Crystals of space group P-6m2 that contain oxygen compared by Poisson's ratio, mean nearest-neighbour distance and elastic constant C13

SevenNet calculations at the SevenNet-0 level gave the Poisson's ratio, mean nearest-neighbour distance and elastic constant C13 of the 8 crystals of space group P-6m2 that contain oxygen listed here. Unlike the other columns, the mean atomic mass follows directly from the formula. Whether every crystal listed can be made is not settled by these calculations. Some are known only on paper.

```
crystal,Poisson's ratio,mean nearest-neighbour distance (Å),C13 (GPa),mean atomic mass (u)
Mg2ZnCuO4,0.38,2.0428,101.10,30
MgIn2SnO6,0.39,2.0530,88.30,47
RbHgCO3F,0.36,1.8438,35.48,52
La2ScGaO6,0.35,2.0907,116.27,49
Sc2GaInO6,0.33,2.0553,113.76,37
Na2LiSbO4,0.39,2.0881,27.09,30
ScAlIn2O6,0.33,2.0234,112.42,40
TaInO2,0.41,2.2527,30.45,82
```

The elastic constant C13 is highest for La2ScGaO6 (116.27 GPa) and lowest for Na2LiSbO4 (27.09 GPa). As a rule, a higher elastic constant C13 goes with a lower Poisson's ratio in this table. La2ScGaO6 runs against this: its elastic constant C13 is higher than that of ScAlIn2O6 (116.27 GPa against 112.42 GPa), but its Poisson's ratio is higher (0.35 against 0.33). Averaged over the 3 crystals that contain scandium, the elastic constant C13 is 114.15 GPa. The remaining crystals average 56.48 GPa.